The table below lists the maximum zone-centre phonon frequency without LO shift, volume per atom, minimum optical phonon frequency and density of 11 crystals that contain tantalum, all calculated with PET-MAD-S 1.6 in UPET 0.3.1.

\begin{tabular}{lrrrrr}
\hline
crystal & structure & max. phonon at Γ, no LO shift (cm⁻¹) & volume per atom (Å³) & min. optical phonon at Γ (cm⁻¹) & density (g/cm³) \\
\hline
TaCu2W & Heusler & 172 & 14.123 & 133 & 14.46 \\
Ta2HgMo & Heusler & 174 & 17.763 & 117 & 15.39 \\
Ta2GaMo & Heusler & 203 & 16.255 & 101 & 13.47 \\
Ta2WGe6 & C222 & 249 & 15.585 & 105 & 11.62 \\
LiTaGaP3 & Ama2 & 480 & 16.492 & -207 & 5.88 \\
TaVS5 & Cmmm & 545 & 31.624 & -209 & 2.94 \\
Zr2TaNb2N5 & R3m & 568 & 11.380 & 83 & 9.04 \\
Ta2SiC & R-3m & 636 & 13.733 & 125 & 12.15 \\
Ta5NbC3 & Cm & 645 & 13.870 & 108 & 13.75 \\
Ba2LaTaO6 & C2/m & 767 & 16.157 & 51 & 7.10 \\
Ta2NbBiO10 & Amm2 & 982 & 17.578 & 40 & 5.56 \\
\hline
\end{tabular}

The minimum optical phonon frequency ranges from -209 cm⁻¹ for TaVS5 up to 133 cm⁻¹ for TaCu2W. As a general trend, a crystal with a higher density tends to have a higher minimum optical phonon frequency too. Compare Ta5NbC3 with Ta2SiC. The density is 13.75 g/cm³ for Ta5NbC3 and 12.15 g/cm³ for Ta2SiC, so Ta5NbC3 has the higher density, but its minimum optical phonon frequency is lower: 108 cm⁻¹ against 125 cm⁻¹.

Imaginary frequencies are written as negative numbers in this table. Such a frequency indicates that the structure, as set up here, is not stable.